## Films that contain tungsten, density of states near the Fermi level and work function

We calculated density of states near the Fermi level and work function for 21 films that contain tungsten with HSE06, running the unnamed code. The values follow. The crystal structures were relaxed beforehand with r2SCAN.

| crystal | crystal structure | film | DOS within 0.2 eV of the Fermi level (states/eV per atom) | work function (eV) |
|---|---|---|---|---|
| NbWSi2C4(11-20) | P3m1 | 4.7 Å | 0.15 | 4.28 |
| V3Al2WC2(11-20) | P3m1 | 4.4 Å | 0.22 | 3.99 |
| YWO4(010) | Cmmm | 10.3 Å | 0.23 | 3.71 |
| WB3(10-10) | R-3m | 4.5 Å | 0.26 | 5.40 |
| WGe2(101) | I4/mmm | 9.2 Å | 0.31 | 4.85 |
| AlWO4(010) | P2_1/c | 6.8 Å | 0.33 | 4.62 |
| Ti5Ru4W(101) | P4/mmm | 9.0 Å | 0.36 | 3.54 |
| WP2(010) | C2/m | 4.7 Å | 0.43 | 5.01 |
| Ta8W(100) | I4/mmm | 4.9 Å | 0.49 | 3.72 |
| NbW8(100) | I4/mmm | 14.3 Å | 0.53 | 4.34 |
| Zr2WSi2(100) | P4/mbm | 13.3 Å | 0.54 | 3.93 |
| WMo8(101) | I4/mmm | 8.9 Å | 0.55 | 3.83 |
| Ir3W(10-11) | P6_3/mmc | 12.9 Å | 0.55 | 4.80 |
| Nb5W2(100) | I4/mmm | 4.8 Å | 0.59 | 3.55 |
| Ta3WMo2(110) | P4/mmm | 9.0 Å | 0.63 | 4.81 |
| V4W3(101) | I4/mmm | 9.1 Å | 0.68 | 3.97 |
| Nb2W(001) | I4/mmm | 14.6 Å | 0.72 | 3.90 |
| Ta4WMo5(110) | P4/mmm | 4.5 Å | 0.88 | 4.57 |
| Ta2NbW5(100) | I4/mmm | 4.5 Å | 0.90 | 4.72 |
| Ta5RuW4(110) | P4/mmm | 4.5 Å | 0.92 | 4.67 |
| Ta4W(100) | I4/m | 3.6 Å | 1.06 | 4.06 |

The table shows no clear tendency connecting density of states near the Fermi level with work function. WB3(10-10) has the largest work function in the table, 5.40 eV. The smallest belongs to Ti5Ru4W(101), with 3.54 eV.